## Computed distance to the site's neighbours and change in volume per atom for point defects in crystals that contain oxygen

The table below holds the distance to the site's neighbours and change in volume per atom of 12 point defects in crystals that contain oxygen. All values were calculated with PET-OMat-S in UPET.

| crystal | crystal structure | defect | mean distance to neighbours (Å) | change in volume (%) |
|---|---|---|---|---|
| HfTi3O8 | C2/m | 8.33% Ga | 2.02 | 0.3 |
| Sr3MoO6 | P2_1/c | P-doped, cell of 40 atoms | 1.71 | 2.2 |
| SnSiO4 | Cmmm | N-doped, cell of 24 atoms | 1.80 | 1.0 |
| NbO2 | I4_1/a | V-doped, cell of 24 atoms | 2.13 | -0.5 |
| TiHClO | Pmm2 | 12.5% Te | 2.52 | 4.1 |
| Mg2SiGeO6 | R3 | Cu-doped, cell of 40 atoms | 2.18 | 0.5 |
| NbVO5 | Cc | 10% N | 1.91 | 0.4 |
| ScInCu2O4 | P2/m | Zn-doped, cell of 32 atoms | 1.90 | 0.2 |
| SrAl4O7 | C2/c | S-doped, cell of 24 atoms | 2.27 | 3.9 |
| MnSnO3 | R-3 | Nb-doped, cell of 40 atoms | 2.05 | -0.3 |
| LuVO4 | I4_1/a | Ti-doped, cell of 24 atoms | 1.85 | 0.7 |
| ZnGeO3 | R-3 | 25% B | 2.11 | -1.6 |

No evident pattern links the change in volume per atom to the distance to the site's neighbours among these crystals. At the extremes of distance to the site's neighbours stand TiHClO with 12.5% Te with 2.52 Å and P-doped Sr3MoO6 with 1.71 Å.